# Elastic constant C33, Young's modulus and transverse speed of sound in crystals that contain nitrogen

The table holds the elastic constant C33, Young's modulus and transverse speed of sound of 9 crystals that contain nitrogen. All values are my own calculations with MACE-MPA-0, run in MACE 0.3.16.

| crystal | structure | C33 (GPa) | Young's modulus (GPa) | transverse speed of sound (km/s) |
|---|---|---|---|---|
| HfGeN2 | P4/mmm | 255.87 | 140.1 | 2.301 |
| TiMoN | I-4m2 | 173.73 | 217.6 | 3.394 |
| MnMoN | I-4m2 | 209.96 | 237.9 | 3.438 |
| Zr2HfN3 | P-3m1 | 396.41 | 332.5 | 3.738 |
| Al2PN | P-4m2 | 178.43 | 138.5 | 4.346 |
| HfTi2CN2 | P-3m1 | 446.63 | 433.3 | 4.629 |
| TiMo2N3 | P-6m2 | 716.79 | 451.9 | 4.720 |
| Sc5Ga2N7 | R-3m | 415.36 | 303.3 | 4.919 |
| Sc4VN5 | R-3m | 435.82 | 365.9 | 5.711 |

- TiMo2N3 has the highest Young's modulus in the table, 451.9 GPa, and Al2PN the lowest, 138.5 GPa.
- I see the elastic constant C33 and the Young's modulus rising together in most cases: a crystal with a higher elastic constant C33 usually has a higher Young's modulus.
- An exception I find is HfGeN2, whose elastic constant C33 (255.87 GPa) is higher than that of TiMoN (173.73 GPa) while its Young's modulus (140.1 GPa) is lower than that of TiMoN (217.6 GPa).
- For the 3 entries that contain titanium, the mean Young's modulus comes to 367.6 GPa, compared with 253.0 GPa for all others.